# The Young's modulus, bulk modulus, effective hole mass and effective electron mass of crystals that contain germanium from calculation

The Young's modulus, bulk modulus, effective hole mass and effective electron mass reported here for 13 crystals that contain germanium are calculated values. I obtained them with PBE, as implemented in the unnamed plane-wave code, and list them in the table.

| crystal | structure | Young's modulus (GPa) | bulk modulus (GPa) | hole mass (mₑ) | electron mass (mₑ) |
|---|---|---|---|---|---|
| Zn2SiGeAs4 | I-4 | 98.6 | 63.0 | 0.1 | 0.032 |
| SiGe2Pb3C6 | P31m | 213.0 | 122.1 | 0.1 | 0.068 |
| GePb4Te2Se3 | Cm | 28.4 | 31.4 | 0.2 | 0.180 |
| Zn4SiGe3N8 | P1 | 199.1 | 153.7 | 1.2 | 0.212 |
| Ge3PbTeSe3 | Cm | 35.2 | 29.7 | 0.3 | 0.216 |
| ZnCdGe2O6 | R3 | 111.1 | 89.9 | 2.3 | 0.220 |
| GeC | R-3m | 298.7 | 149.2 | 0.3 | 0.314 |
| HfGeO4 | P2_1/c | 268.8 | 201.5 | 2.0 | 0.401 |
| Zr2GeSnO8 | I-42m | 164.1 | 185.4 | 2.2 | 0.418 |
| Si3GeO8 | P2/m | 428.1 | 251.4 | 1.3 | 0.436 |
| SiGe2SnO8 | P1 | 42.9 | 16.0 | 3.8 | 0.553 |
| GeSnF4 | C222_1 | 14.4 | 7.8 | 1.5 | 0.835 |
| TiNiGe | half-Heusler | 209.4 | 145.2 | 0.9 | 0.938 |

I observe a general tendency for the Young's modulus to be higher in crystals whose bulk modulus is higher, with some exceptions. This does not hold for Zr2GeSnO8 and SiGe2Pb3C6. Although Zr2GeSnO8 has the higher bulk modulus (185.4 GPa against 122.1 GPa), its Young's modulus (164.1 GPa) is lower than that of SiGe2Pb3C6 (213.0 GPa). A further exception is found for GePb4Te2Se3 and SiGe2SnO8: GePb4Te2Se3 has the higher bulk modulus (31.4 GPa against 16.0 GPa), yet its Young's modulus of 28.4 GPa is lower than the 42.9 GPa of SiGe2SnO8.